# Calculated change in volume per atom, substitution energy and distance to the site's neighbours of aluminium-doped crystals that contain germanium

Listed below are 17 aluminium-doped crystals that contain germanium with their change in volume per atom, substitution energy and distance to the site's neighbours, calculated in VASP at the PBE level.

```
crystal     crystal structure                      defect  change in volume (%)  substitution energy (eV)  mean distance to neighbours (Å)
W2MoSi4Ge2                 Cm  Al-doped, cell of 27 atoms                -0.094                    -0.633                            2.681
WMoSi3Ge                 P4mm  Al-doped, cell of 24 atoms                -0.117                    -0.589                            2.680
Pt2Ge                   P-62m  Al-doped, cell of 27 atoms                -0.193                    -1.255                            2.592
Si2GeSn                  P3m1  Al-doped, cell of 36 atoms                 0.270                     0.372                            2.567
SiGe3                    P3m1  Al-doped, cell of 36 atoms                 0.487                     0.101                            2.483
Ge                   P6_3/mmc  Al-doped, cell of 32 atoms                 0.061                     0.233                            2.480
Si7Ge3                   Imm2  Al-doped, cell of 30 atoms                 0.444                     0.643                            2.442
Si4GeC3                 P-43m  Al-doped, cell of 32 atoms                 0.554                     0.303                            2.142
Si4Ge3C                 P-43m  Al-doped, cell of 32 atoms                 0.544                    -0.042                            2.080
GeSnO4                   Cmmm  Al-doped, cell of 24 atoms                -0.112                    -1.933                            1.950
Hf3Ge3N8                  P-6  Al-doped, cell of 28 atoms                 0.237                    -1.163                            1.911
SiGeO4               P2_12_12  Al-doped, cell of 24 atoms                -0.418                    -2.228                            1.903
ZnGeN2                    R3m  Al-doped, cell of 28 atoms                 0.046                    -2.600                            1.899
Si3GeSn2N8                 C2  Al-doped, cell of 28 atoms                 1.667                     0.959                            1.880
SiGe5N8                    Pm  Al-doped, cell of 28 atoms                 0.305                    -1.367                            1.864
Si3Ge3N8                 P31c  Al-doped, cell of 28 atoms                 1.840                     1.350                            1.855
Si5GeN8                    Pm  Al-doped, cell of 28 atoms                 1.715                     1.333                            1.837
```

As a tendency, the crystals with the higher substitution energies also have the larger changes in volume per atom. The tendency does not hold for Al-doped WMoSi3Ge compared with Al-doped SiGe5N8. Although the substitution energy of Al-doped WMoSi3Ge is higher, at -0.589 eV against -1.367 eV, its change in volume per atom of -0.117 % is smaller than the 0.305 % of Al-doped SiGe5N8.

The 6 crystals that contain nitrogen have a mean change in volume per atom of 0.968 %, the others a mean of 0.130 %. Of all entries, Al-doped Si3Ge3N8 has the largest change in volume per atom (1.840 %) and Al-doped SiGeO4 the smallest change in volume per atom (-0.418 %). All defects carry no charge. Their energies refer to exchange of atoms with the pure elements.